This table records the calculated mean nearest-neighbour distance, band gap and minimum optical phonon frequency for 9 crystals that contain scandium. All calculations were done with PBEsol in VASP 6.6.1.

```
crystal             mean nearest-neighbour distance (Å)  band gap (eV)  min. optical phonon at Γ (cm⁻¹)
LaScAl2O6 (R32)                                  1.9582           3.76                           -203.3
Sc2Se3 (C2/m)                                    2.6218           0.63                             58.4
ScBiO3 (R3c)                                     2.1060           3.07                             80.2
BaScGeH (P-6m2)                                  2.5013           0.00                             97.9
YScInN3 (P3m1)                                   2.3065           1.10                            105.0
ScAl3N4 (P3m1)                                   1.9160           3.01                            119.6
ScPd3 (Cu3Au type)                               2.7890           0.00                            140.2
ScBN2 (P3m1)                                     1.6877           1.91                            162.4
ScTiSi (P4/nmm)                                  2.7053           0.00                            163.4
```

A larger mean nearest-neighbour distance tended to go with a smaller band gap in this set. Comparing LaScAl2O6 with ScBN2 went against the tendency: the mean nearest-neighbour distance of LaScAl2O6 was larger (1.9582 Å against 1.6877 Å), yet its band gap was larger (3.76 eV against 1.91 eV). We listed imaginary phonon frequencies as negative numbers in the table. A negative frequency therefore meant that the structure was not stable in this form. We did not determine whether every crystal in the list can be made. Some of them exist only on paper, and calculations of this kind do not decide the question.